Below are the maximum atomic spin moment and formation energy of 9 crystals of three elements. All values were calculated at the vdW-DF level with SIESTA.

```
crystal          max. spin moment of an atom (μB)  formation energy (eV/atom)
TiTaO4 (Pmn2_1)                              0.55                     −3.0950
TiVO4 (Imm2)                                 1.00                     −2.9829
TiVO4 (I-4m2)                                1.00                     −2.9792
TiVO4 (Pmn2_1)                               1.02                     −2.9290
LiV2O4 (spinel)                              1.41                     −2.5760
LiV2O4 (P2_1/m)                              1.44                     −2.5176
LiV2O4 (P2/m)                                1.55                     −2.5127
VWO5 (Cc)                                    0.93                     −2.4188
Cu2P2O7 (C2/m)                               0.56                     −1.5984
```

The maximum atomic spin moment and the formation energy vary largely independently of each other in these data. At the upper end of the formation energy values is Cu2P2O7 with −1.5984 eV/atom. At the lower end is TiTaO4 with −3.0950 eV/atom.